### Formation energy, volume per atom and net spin moment per atom outside the frozen 4f shells in a set of crystals that contain boron

Below are formation energy, volume per atom and net spin moment per atom outside the frozen 4f shells for 10 crystals that contain boron. They come from calculations with PBE, carried out in VASP 6.6.1.

| crystal | formation energy (eV/atom) | volume per atom (Å³) | net moment per atom, without frozen 4f (μB) |
|---|---|---|---|
| Dy4HoV2B6 (R-3m) | -0.41 | 15.97 | 0.1 |
| Tb4Fe13B4 (Cmmm) | -0.01 | 14.18 | 1.2 |
| Tb3Ni13B2 (P6/mmm) | -0.43 | 12.79 | 0.1 |
| Nd2Ni5B4 (C2/m) | -0.47 | 12.47 | 0.0 |
| Tm3Fe11B4 (P6/mmm) | -0.30 | 12.14 | 1.0 |
| Dy2Co7BC2 (P6/mmm) | -0.25 | 11.30 | 0.2 |
| Tm2Ni21B6 (Fm-3m) | -0.36 | 10.35 | 0.0 |
| TbCo4B4 (P4_2/nmc) | -0.50 | 9.73 | 0.0 |
| HoCo4B4 (P4_2/nmc) | -0.51 | 9.65 | 0.0 |
| TbCoB4 (Pbam) | -0.58 | 9.54 | 0.0 |

Tb4Fe13B4 has the highest formation energy here, at -0.01 eV/atom, and TbCoB4 the lowest, at -0.58 eV/atom. Broadly, a higher formation energy comes with a larger net spin moment per atom outside the frozen 4f shells in this table, although the pattern is not strict. For Tm2Ni21B6 and Tb3Ni13B2 the order is different: Tm2Ni21B6 has the higher formation energy (-0.36 eV/atom versus -0.43 eV/atom), while its net spin moment per atom outside the frozen 4f shells (0.0 μB) is smaller than that of Tb3Ni13B2 (0.1 μB).